**Band gaps calculated for crystals that contain scandium**

The table lists the band gaps of 13 crystals that contain scandium, calculated with HSE03 in VASP. All calculations start from structures relaxed with LDA. Mean atomic masses are obtained from the chemical formula, not from the calculations.

| crystal | mean atomic mass (u) | band gap (eV) |
|---|---|---|
| Y3Sc5N8 (Cmm2) | 37.7 | 0.7 |
| Sc8AlInN10 (P2/m) | 32.1 | 1.1 |
| Sc4InN5 (R-3m) | 36.5 | 1.2 |
| Lu2ScGaS6 (P-6m2) | 65.7 | 1.4 |
| ScPS4 (I-4) | 34.0 | 2.0 |
| ScInCu2O4 (P-3m1) | 43.9 | 2.1 |
| ScInN2 (P3m1) | 46.9 | 2.4 |
| ScGaCu2O4 (P-3m1) | 38.2 | 2.5 |
| ScAlCu2O4 (P-3m1) | 32.9 | 3.3 |
| Lu2ScGaO6 (P-6m2) | 56.1 | 4.5 |
| Sc2TaNbO8 (P-1) | 41.0 | 5.2 |
| Sc2TaNbO8 (P2) | 41.0 | 5.2 |
| ScAlO3 (R-3) | 24.0 | 6.2 |

The mean atomic mass does not follow the band gap in any clear way here. The series ScAlCu2O4 3.3 eV, ScGaCu2O4 2.5 eV, ScInCu2O4 2.1 eV differs in one element only, taken down its group, and the band gap decreases throughout. The 7 crystals that contain oxygen have a mean band gap of 4.1 eV. For the others, the mean is 1.5 eV. In this set, Y3Sc5N8 has the smallest band gap, 0.7 eV, and ScAlO3 the largest, 6.2 eV.

Not all of these crystals are necessarily accessible in practice. The calculations do not address this, and some structures are purely hypothetical.